Volume per atom and bulk modulus for a set of crystals that contain ruthenium

This table gives the volume per atom and bulk modulus of 6 crystals that contain ruthenium. The figures were calculated, using optB86b-vdW within VASP. We include the mean atomic mass for comparison, but it is derived from the formula rather than from the calculations.

| crystal | structure | volume per atom (Å³) | mean atomic mass (u) | bulk modulus (GPa) |
|---|---|---|---|---|
| ZrRu3C | Pm-3m | 13.5 | 81 | 275.31 |
| Ru3GaC | Pm-3m | 12.8 | 77 | 263.23 |
| Ru2P | antifluorite | 14.1 | 78 | 256.56 |
| AlRu2Si | P4/mmm | 12.9 | 64 | 239.24 |
| Al2Ru | antifluorite | 16.6 | 52 | 130.57 |
| Sc4Al3Ru | Im-3m | 18.2 | 45 | 97.56 |

The volume per atom ranges from 12.8 Å³ for Ru3GaC up to 18.2 Å³ for Sc4Al3Ru. The volume per atom and the bulk modulus tend to move in opposite directions: a larger volume per atom mostly goes with a lower bulk modulus. Compare ZrRu3C with Ru3GaC. The volume per atom is 13.5 Å³ for ZrRu3C and 12.8 Å³ for Ru3GaC, so ZrRu3C has the larger volume per atom, but its bulk modulus is higher: 275.31 GPa against 263.23 GPa.